Density and Young's modulus for a set of crystals that contain cadmium

This table gives density and Young's modulus for 7 crystals that contain cadmium. None of these values are measured. They come from PBE+D3(BJ) calculations carried out in CP2K 2026.2.

| crystal | structure | density (g/cm³) | Young's modulus (GPa) |
|---|---|---|---|
| CdO | rock salt | 7.97 | 127 |
| CdSnAs2 | I-42d | 5.53 | 59 |
| CdSnAs2 | R-3m | 6.92 | 78 |
| CdSe | wurtzite | 5.47 | 37 |
| CdGeCl6 | R3 | 3.28 | 21 |
| CdHgTeS | P-4m2 | 6.48 | 28 |
| CdS | rock salt | 5.89 | 97 |

The Young's modulus and the density tend to go together in this table: a higher Young's modulus usually comes with a higher density. Compare CdSnAs2 (I-42d) with CdHgTeS. Although CdSnAs2 (I-42d) has the higher Young's modulus (59 GPa versus 28 GPa), its density of 5.53 g/cm³ is lower than the 6.48 g/cm³ of CdHgTeS. Of all the crystals listed, CdO has the highest density, at 7.97 g/cm³. The lowest value belongs to CdGeCl6, at 3.28 g/cm³.